Calculated with PET-OMat-S in UPET, the distance to the site's neighbours and change in volume per atom of 7 selenium-doped crystals that contain oxygen are collected in the table below.

| crystal | crystal structure | defect | mean distance to neighbours (Å) | change in volume (%) |
|---|---|---|---|---|
| TaGaO4 | P2/c | Se-doped, cell of 24 atoms | 2.421 | 6.634 |
| Ba3SiO5 | I4/mcm | Se-doped, cell of 36 atoms | 2.256 | 6.009 |
| TaBiO4 | P-1 | Se-doped, cell of 24 atoms | 2.565 | 5.436 |
| Ba2In2O5 | Ima2 | Se-doped, cell of 36 atoms | 2.545 | 4.597 |
| LiTaO3 | R3c | Se-doped, cell of 40 atoms | 2.490 | 2.347 |
| Li3ClO | Pm-3m | Se-doped, cell of 40 atoms | 2.681 | 1.482 |
| Na3ClO | Pm-3m | Se-doped, cell of 40 atoms | 3.111 | 0.280 |

Crystals with a larger change in volume per atom mostly have a smaller distance to the site's neighbours, though not in every case. Against the tendency, Se-doped TaBiO4 shows a larger change in volume per atom than Se-doped LiTaO3 (5.436 % vs. 2.347 %), while its distance to the site's neighbours is larger (2.565 Å vs. 2.490 Å). At the top of the distance to the site's neighbours range sits Se-doped Na3ClO with 3.111 Å. At the bottom is Se-doped Ba3SiO5 with 2.256 Å.